**Entropy at 298 K, band gap, bulk modulus and Grüneisen parameter calculated for crystals of space group R3**

For 7 crystals of space group R3 we calculated the entropy at 298 K, band gap, bulk modulus and Grüneisen parameter with PBEsol, using VASP. The results are collected in the table below.

```
crystal,entropy at 298 K (J/(K·mol of atoms)),band gap (eV),bulk modulus (GPa),Grüneisen parameter at 300 K
Ba3Al3SiGe2H3,26,0.6,51.7,1.2
BaSr2Al3Si3H3,23,0.5,54.2,1.1
Sr3Ga3Si2GeH3,26,0.3,54.5,1.2
MgCdGe2O6,17,2.5,167.0,1.3
Mg2SiGeO6,13,4.7,189.2,1.3
TiCd2SnO6,22,2.1,152.7,1.3
Ru4Si3Ge,24,0.2,221.7,1.4
```

A higher bulk modulus is, on the whole, accompanied by a larger Grüneisen parameter. The comparison of BaSr2Al3Si3H3 with Ba3Al3SiGe2H3 runs counter to this trend. Although BaSr2Al3Si3H3 has the higher bulk modulus of the two (54.2 GPa against 51.7 GPa), its Grüneisen parameter is smaller (1.1 against 1.2).